Computed density of states near the Fermi level, shear modulus, elastic constant C11 and bulk modulus of crystals with the rock-salt structure

For each of 8 crystals with the rock-salt structure, the table gives the density of states near the Fermi level, shear modulus, elastic constant C11 and bulk modulus as calculated with revTPSS in VASP 6.6.1.

```
crystal  DOS within 0.2 eV of the Fermi level (states/eV per atom)  shear modulus (GPa)  C11 (GPa)  bulk modulus (GPa)
ScN                                                           0.02                  166      426.4                 207
HfN                                                           0.30                  164      642.3                 285
ZrN                                                           0.33                  154      575.2                 261
InN                                                           0.05                  104      298.2                 178
YAs                                                           0.11                   55      195.8                  79
ScSb                                                          0.18                   38      171.0                  70
YSb                                                           0.14                   38      159.0                  62
ScBi                                                          0.19                   33      153.1                  64
```

The density of states near the Fermi level is highest for ZrN (0.33 states/eV per atom) and lowest for ScN (0.02 states/eV per atom). Across the table, the bulk modulus and the density of states near the Fermi level vary without a clear pattern between them.